## Work function, mean nearest-neighbour distance and surface energy for a set of films that contain ruthenium

For 8 films that contain ruthenium, the table gives work function, mean nearest-neighbour distance and surface energy as calculated with r2SCAN in VASP.

| crystal | crystal structure | film | work function (eV) | mean nearest-neighbour distance (Å) | surface energy (J/m²) |
|---|---|---|---|---|---|
| AlCuRu(110) | half-Heusler | 9.9 Å | 3.75 | 2.44 | 0.2 |
| Ta3Ru(110) | P4/mmm | 4.5 Å | 4.45 | 2.60 | 2.8 |
| Al3Ru2(110) | I4/mmm | 8.7 Å | 4.61 | 2.52 | 2.2 |
| RuWO4(100) | Cmmm | 6.8 Å | 5.85 | 1.90 | 1.4 |
| TiRu2Sn(110) | Heusler | 8.8 Å | 4.32 | 2.59 | 2.2 |
| RhRu(001) | C2/m | 12.3 Å | 5.00 | 2.61 | 2.8 |
| NiRuGe2(010) | Pmn2_1 | 5.6 Å | 4.66 | 2.39 | 2.4 |
| RuO2(100) | rutile | 4.5 Å | 5.52 | 1.89 | 1.8 |

The mean nearest-neighbour distance mostly rises with the surface energy: a higher surface energy tends to mean a larger mean nearest-neighbour distance. RuO2(100) and AlCuRu(110) run against this: RuO2(100) has the higher surface energy (1.8 J/m² against 0.2 J/m²), yet its mean nearest-neighbour distance is smaller (1.89 Å against 2.44 Å).